**Data set on crystals of two elements, with density and volume per atom**

The values below were calculated, not measured. They cover density and volume per atom for 13 crystals of two elements and were obtained with SevenNet-l3i5 in SevenNet.

| crystal | density (g/cm³) | volume per atom (Å³) |
|---|---|---|
| VO2 (P4_2/mnm) | 4.5 | 10.309 |
| SiSn3 (P-4m2) | 5.1 | 31.507 |
| TaAl3 (Imm2) | 6.6 | 16.430 |
| ZnTe (rock salt) | 6.7 | 24.030 |
| AlCu3 (P4/mmm) | 7.3 | 12.456 |
| TiCo2 (P6_3/mmc) | 7.5 | 12.269 |
| Co5Ni (P2/m) | 9.0 | 10.856 |
| Ni3Sn (P6_3/mmc) | 9.5 | 12.923 |
| TaSb2 (C2/m) | 10.2 | 23.054 |
| VPd3 (I4/mmm) | 10.4 | 14.826 |
| ThO2 (Pnma) | 10.5 | 13.974 |
| MgPt (P2_13) | 11.0 | 16.497 |
| TaW3 (Fm-3m) | 18.3 | 16.611 |

In density, the table spanned 4.5 g/cm³ (VO2) to 18.3 g/cm³ (TaW3). The data gave no sign of a clear link between volume per atom and density. Density is the mean atomic mass divided by the volume per atom. With the mass in u and the volume in Å³, the quotient times 1.6605 gives g/cm³. With a volume per atom of 16.430 Å³, TaAl3 was close to TaW3 at 16.611 Å³. In density, however, the two stood apart, at 6.6 g/cm³ and 18.3 g/cm³. A mean density of 11.7 g/cm³ was found for the 3 crystals that contain tantalum, and of 8.2 g/cm³ for the others.